**Comparing crystals that contain hydrogen by formation energies**

Using PBE in GPAW, we calculated the formation energies of 12 crystals that contain hydrogen, and the results are collected in the table below. Unlike the other columns, the mean atomic mass was not calculated but simply read off the chemical formula. Calculations of this kind cannot tell us whether all of these crystals can actually be made, and some of them exist only on paper.

| crystal | structure | mean atomic mass (u) | formation energy (eV/atom) |
|---|---|---|---|
| Li2PH2Cl | Pm | 13.72 | −0.64 |
| Sr2CoH6 | Fm-3m | 26.69 | −0.48 |
| ZrMoH2O6 | R-3 | 28.52 | −1.76 |
| CsPH2O4 | P2_1/m | 28.74 | −1.80 |
| InH3 | ReO3 type | 29.46 | 0.33 |
| NaZnHCl2 | Pmmm | 32.06 | −0.94 |
| In2H2Cl3F | Fmmm | 44.63 | −0.79 |
| FePb2H6 | Fm-3m | 52.92 | 0.20 |
| ZrPbH3 | Cmcm | 60.29 | −0.12 |
| BiHF2 | P4/mmm | 62.00 | −1.37 |
| CsNaHI | P4mm | 70.95 | −0.81 |
| Sr2BiH | P4/mmm | 96.31 | −0.71 |

The formation energy and the mean atomic mass show no clear relation to each other here. The formation energy spans the range from −1.80 eV/atom for CsPH2O4 to 0.33 eV/atom for InH3.